## Maximum zone-centre phonon frequency without LO shift, minimum optical phonon frequency, bulk modulus and Young's modulus for a set of crystals that contain hafnium

We report calculated maximum zone-centre phonon frequency without LO shift, minimum optical phonon frequency, bulk modulus and Young's modulus for 11 crystals that contain hafnium. Calculations used MACE-MPA-0 in MACE.

| crystal | structure | max. phonon at Γ, no LO shift (cm⁻¹) | min. optical phonon at Γ (cm⁻¹) | bulk modulus (GPa) | Young's modulus (GPa) |
|---|---|---|---|---|---|
| HfW3Mo2N6 | P-3m1 | 601 | 62 | 381 | 470.11 |
| Hf3Pt | Pm-3n | 134 | 16 | 133 | 66.04 |
| Hf3N4 | Fd-3m | 691 | 41 | 200 | 201.75 |
| HfPtSi2 | Pmn2_1 | 295 | 53 | 156 | 100.34 |
| HfVH3 | Cmcm | 1589 | 56 | 139 | 80.86 |
| ZrHfNb2N4 | Pmm2 | 637 | 142 | 309 | 413.03 |
| HfPbO3 | cubic perovskite | 529 | -105 | 172 | 222.42 |
| Zr2HfTi3N6 | Cm | 543 | 109 | 254 | 339.56 |
| HfNb3S8 | Cmmm | 368 | 60 | 90 | 104.92 |
| HfV3O8 | C2/m | 770 | -127 | 211 | 240.52 |
| ZrHfSn2O8 | C2/m | 721 | 89 | 185 | 230.34 |

Crystals with a higher bulk modulus tend to have a higher Young's modulus. Compared with HfNb3S8, HfVH3 has a higher bulk modulus (139 GPa against 90 GPa), while its Young's modulus is lower (80.86 GPa against 104.92 GPa). HfW3Mo2N6 has the highest Young's modulus in the table (470.11 GPa), and Hf3Pt has the lowest Young's modulus (66.04 GPa). In the table, imaginary phonon frequencies are given as negative values. Their presence shows that the structure is not stable in this configuration.